### Computed values of minimum direct gap and maximum zone-centre phonon frequency without LO shift for crystals that contain chlorine

For this report, the minimum direct gap and maximum zone-centre phonon frequency without LO shift of 6 crystals that contain chlorine were calculated with PBE using Quantum ESPRESSO 7.5, and the results are collected in the following table.

| crystal | minimum direct gap (eV) | max. phonon at Γ, no LO shift (cm⁻¹) |
|---|---|---|
| AgCl (zinc blende) | 1.29 | 121.1 |
| ZnPbCl6 (R-3) | 0.79 | 245.3 |
| Ca3PCl3 (Pm-3m) | 1.85 | 259.5 |
| KMgCl3 (cubic perovskite) | 4.69 | 262.4 |
| AlCl3 (ReO3 type) | 1.36 | 263.0 |
| Cs2PtCl6 (Fm-3m) | 2.00 | 317.7 |

In most cases, the crystals with a higher maximum zone-centre phonon frequency without LO shift are also the ones whose minimum direct gap is larger, so the two properties tend to rise together. When ZnPbCl6 and AgCl are compared, the tendency is reversed: ZnPbCl6 has the higher maximum zone-centre phonon frequency without LO shift, 245.3 cm⁻¹ against 121.1 cm⁻¹, yet its minimum direct gap is smaller, 0.79 eV against 1.29 eV. A useful comparison is between KMgCl3 and AlCl3: their maximum zone-centre phonon frequency without LO shift is very similar at 262.4 cm⁻¹ and 263.0 cm⁻¹, while their minimum direct gap is clearly different at 4.69 eV and 1.36 eV.